# Calculated Debye temperature, minimum optical phonon frequency and formation energy of crystals that contain manganese

The table lists the Debye temperature, minimum optical phonon frequency and formation energy of 13 crystals that contain manganese, calculated with MACE-MPA-0 in MACE 0.3.16.

| crystal | structure | elastic Debye temperature (K) | min. optical phonon at Γ (cm⁻¹) | formation energy (eV/atom) |
|---|---|---|---|---|
| MnRuP2 | Pmn2_1 | 541.1 | 111.0 | -0.63 |
| MnAl2B6 | R-3m | 805.3 | 112.3 | -0.11 |
| V2MnSi | Heusler | 264.5 | -130.8 | -0.28 |
| MnFe2 | I4/mmm | 419.7 | 88.6 | 0.08 |
| Mn2FeSb | F-43m | 356.5 | 151.2 | 0.08 |
| MnFe2Co2Ni7 | P-4m2 | 506.3 | 110.1 | -0.07 |
| MnCrTe2 | R3m | 153.4 | 32.3 | -0.04 |
| Mn2TeSe | P4/mmm | 253.8 | 31.9 | -0.21 |
| MnInCo2 | Heusler | 381.3 | 188.2 | 0.05 |
| MnAlNiSi | F-43m | 470.9 | 194.7 | -0.37 |
| Mn3Ni3Sn2 | Pm | 322.4 | 63.9 | -0.08 |
| MnFe3Ni8 | C2/m | 502.2 | 124.3 | -0.06 |
| Mn5ZnIr2 | Amm2 | 342.6 | 70.2 | -0.11 |

The minimum optical phonon frequency generally follows the Debye temperature. A higher Debye temperature usually comes with a higher minimum optical phonon frequency, though not in every case. The trend does not hold everywhere. Compared with MnInCo2, MnRuP2 has a higher Debye temperature (541.1 K against 381.3 K), but its minimum optical phonon frequency is lower (111.0 cm⁻¹ against 188.2 cm⁻¹). Among these crystals, the Debye temperature is highest for MnAl2B6 and lowest for MnCrTe2, at 805.3 K and 153.4 K respectively.

Imaginary phonon frequencies appear in the table as negative values. Wherever they occur, the structure in its present form is not stable.